Below, the minimum direct gap and refractive index at 193 nm are listed for 12 crystals that contain phosphorus. These values were obtained from calculations with PBEsol in GPAW. The mean atomic mass is listed for reference. It follows from the formula and is not a result of the calculations.

| crystal | minimum direct gap (eV) | mean atomic mass (u) | refractive index at 193 nm |
|---|---|---|---|
| CdGeP2 (I-42d) | 0.802 | 61.7 | 1.373 |
| BaSrP2O6 (Cm) | 1.524 | 38.3 | 2.041 |
| Si2PN3 (P2_1) | 2.264 | 21.5 | 2.373 |
| CaMg2PN (P4/mmm) | 0.266 | 26.7 | 1.415 |
| Al3B3SbP2N3 (P31m) | 0.521 | 28.3 | 2.721 |
| Ge2PN3 (P2_1) | 1.356 | 36.4 | 2.064 |
| BeGeP2 (I-42d) | 1.109 | 35.9 | 1.423 |
| MgPbP2 (I-42d) | 0.440 | 73.4 | 1.355 |
| ZnSnP2 (I-42d) | 0.811 | 61.5 | 1.246 |
| BP (zinc blende) | 3.381 | 20.9 | 2.575 |
| Sc2In2P3F3 (C2) | 0.441 | 46.9 | 1.422 |
| MgSiP2 (I-42d) | 1.145 | 28.6 | 1.449 |

The refractive index at 193 nm is highest for Al3B3SbP2N3 (2.721) and lowest for ZnSnP2 (1.246). The refractive index at 193 nm and the mean atomic mass broadly run in opposite directions: the crystals with a higher refractive index at 193 nm mostly have a lower mean atomic mass. This does not hold for BaSrP2O6 and CaMg2PN. The refractive index at 193 nm of BaSrP2O6 is higher (2.041 against 1.415), but its mean atomic mass is higher, at 38.3 u against 26.7 u. For the 4 crystals that contain nitrogen, the mean refractive index at 193 nm is 2.143. For the remaining ones, it is 1.611.